# A comparison of point defects in crystals that contain oxygen by maximum gap near the Fermi level and change in volume per atom

The table below lists the maximum gap near the Fermi level and change in volume per atom of 10 point defects in crystals that contain oxygen, all of which I calculated with PBEsol in VASP 6.6.1.

```
crystal,crystal structure,defect,max. gap near the Fermi level (eV),change in volume (%)
ZrTiO4,Pnc2,"Hf-doped, cell of 24 atoms",3.1,-0.14
LiNbZnO4,P4_322,"W-doped, cell of 28 atoms",2.7,0.13
ZrO2,P4_2/nmc,"N-doped, cell of 24 atoms",2.7,0.67
ZrSiO4,I4_1/amd,"Sb-doped, cell of 48 atoms",2.5,0.60
MgAl2O4,R3m,25% Ge,2.2,5.95
TaNbO5,Immm,"W-doped, cell of 28 atoms",1.7,-0.49
MgZnO2,Pm,"Sb-doped, cell of 24 atoms",1.5,4.01
Ti3PbO8,Cmmm,"In-doped, cell of 48 atoms",1.0,-0.40
MgCr2O4,I4_1/amd,"Bi-doped, cell of 28 atoms",0.9,5.56
LaBiTe2O,P4/nmm,"Se-doped, cell of 30 atoms",0.5,-1.16
```

The change in volume per atom ranges from -1.16 % for Se-doped LaBiTe2O to 5.95 % for MgAl2O4 with 25% Ge. I could not find any clear relation between the maximum gap near the Fermi level and the change in volume per atom in this table. If I only take the 3 crystals that contain magnesium, the mean change in volume per atom is 5.17 %. The other crystals give a mean of -0.11 %.